## Point defects in crystals that contain tantalum: distance to the site's neighbours, substitution energy and change in volume per atom

MACE-MPA-0 calculations performed in MACE provide the distance to the site's neighbours, substitution energy and change in volume per atom of the 9 point defects in crystals that contain tantalum collected here.

```
crystal       crystal structure                      defect  mean distance to neighbours (Å)  substitution energy (eV)  change in volume (%)
ScTa2V                     Pmm2  Nb-doped, cell of 32 atoms                            2.995                      −0.9                 −1.00
TaAl3                    I4/mmm  Nb-doped, cell of 36 atoms                            2.794                      −0.5                  0.07
Ta3NbC4                   P-6m2  Cl-doped, cell of 32 atoms                            2.458                       2.3                  2.73
TaNbWSi6                     P2  In-doped, cell of 36 atoms                            2.880                       2.3                  1.58
Ba2LaTaCu2O8             P4/mmm  Ag-doped, cell of 28 atoms                            2.176                       1.1                  2.21
TaWCN                      Pmm2   B-doped, cell of 32 atoms                            2.207                       0.3                  0.64
TaVC2                      R-3m  Ti-doped, cell of 28 atoms                            2.178                      −0.9                 −0.88
TaSi3Ge2C2                   Cm  Sb-doped, cell of 24 atoms                            2.145                       1.9                  3.52
Ta2GaC                 P6_3/mmc   B-doped, cell of 32 atoms                            2.225                       0.2                  0.64
```

Substitution energy and change in volume per atom are positively correlated in this set: crystals whose substitution energy is higher mostly have a larger change in volume per atom. Compared with Sb-doped TaSi3Ge2C2, In-doped TaNbWSi6 combines a higher substitution energy (2.3 eV versus 1.9 eV) with a smaller change in volume per atom (1.58 % versus 3.52 %), contrary to the tendency stated above.

All defects considered are neutral. Their energies are given for exchange of atoms with the pure elements.